Below are 17 crystals that contain nitrogen. Their densities of states near the Fermi level were calculated using PBEsol as implemented in GPAW 26.7.0. Note on the columns: the mean atomic mass is taken from the formula, not calculated.

```
crystal             DOS within 0.2 eV of the Fermi level (states/eV per atom)  mean atomic mass (u)
MnNi3N (P4/mmm)                                                          0.97                  49.0
Fe3GeN (Cmcm)                                                            0.82                  50.8
Cr2WN3 (P-6m2)                                                           0.70                  55.0
TaVCr3N5 (Cm)                                                            0.69                  45.8
CrMoN2 (P-3m1)                                                           0.65                  44.0
TiTa2N (P4/nmm)                                                          0.61                 105.9
Zr3Hf3Al2N2 (Amm2)                                                       0.52                  89.1
BeReN2 (P6_3/mmc)                                                        0.51                  55.8
Hf3TiN2 (Amm2)                                                           0.44                 101.9
TaNb2N3 (P-3m1)                                                          0.42                  68.1
WN (NiAs type)                                                           0.39                  98.9
HfTiRuN3 (Imm2)                                                          0.38                  61.6
HfTi2N3 (P-3m1)                                                          0.35                  52.7
TaNb3N4 (Pmm2)                                                           0.19                  64.5
ZrHf2C2N (P-3m1)                                                         0.17                  81.0
Y2PN (R-3m)                                                              0.14                  55.7
Ga2PN (P3m1)                                                             0.08                  46.1
```

The density of states near the Fermi level ranges from 0.08 states/eV per atom for Ga2PN to 0.97 states/eV per atom for MnNi3N. The mean atomic mass and the density of states near the Fermi level do not appear to be related here in any clear way. For BeReN2 and Y2PN the mean atomic mass is almost equal (55.8 u, 55.7 u), whereas the density of states near the Fermi level is 0.51 states/eV per atom for one and 0.14 states/eV per atom for the other.